**Worked example: maximum gap near the Fermi level, distance to the site's neighbours and change in volume per atom of indium-doped crystals**

Here 11 indium-doped crystals are set out with their maximum gap near the Fermi level, distance to the site's neighbours and change in volume per atom. None of these figures is measured: each was computed with r2SCAN in VASP.

```
crystal     crystal structure                      defect  max. gap near the Fermi level (eV)  mean distance to neighbours (Å)  change in volume (%)
Si2Ge3SnN8                 Pm  In-doped, cell of 28 atoms                                2.17                             2.03                  3.30
Mg2SiGeO6                  R3  In-doped, cell of 40 atoms                                4.68                             2.11                  4.33
Al2CdSO3                 R-3m  In-doped, cell of 28 atoms                                1.48                             2.23                  0.70
NiSi3P4                 I-42m  In-doped, cell of 32 atoms                                0.26                             2.47                  2.41
Zn2SeS                  P-4m2  In-doped, cell of 32 atoms                                1.73                             2.61                  2.85
MgGeAs2                 I-42d  In-doped, cell of 32 atoms                                1.15                             2.62                  1.50
HfNiSn           half-Heusler  In-doped, cell of 24 atoms                                0.45                             2.65                  0.33
SnSeS                  I4_1md  In-doped, cell of 24 atoms                                0.82                             2.70                 -0.21
Pb6SeS5                  P2/m  In-doped, cell of 24 atoms                                0.57                             2.80                 -1.51
Ba2TaGaO6               Fm-3m  In-doped, cell of 40 atoms                                2.50                             2.82                 -0.91
Ge2SnTe3                   Cm  In-doped, cell of 24 atoms                                0.27                             3.16                 -1.14
```

The largest change in volume per atom in the table belongs to In-doped Mg2SiGeO6, at 4.33 %, and the smallest to In-doped Pb6SeS5, at -1.51 %. The distance to the site's neighbours and the change in volume per atom broadly move in opposite directions: the crystals with a larger distance to the site's neighbours are, for the most part, those with a smaller change in volume per atom. Compare In-doped Zn2SeS with In-doped Al2CdSO3. The distance to the site's neighbours of In-doped Zn2SeS is larger (2.61 Å against 2.23 Å), while its change in volume per atom is larger (2.85 % against 0.70 %). Although In-doped Zn2SeS and In-doped HfNiSn share practically the same distance to the site's neighbours (2.61 Å, 2.65 Å), their changes in volume per atom of 2.85 % and 0.33 % are clearly apart. Taking the 3 crystals that contain silicon on their own, we find a mean change in volume per atom of 3.35 %. For the remainder the mean is 0.20 %.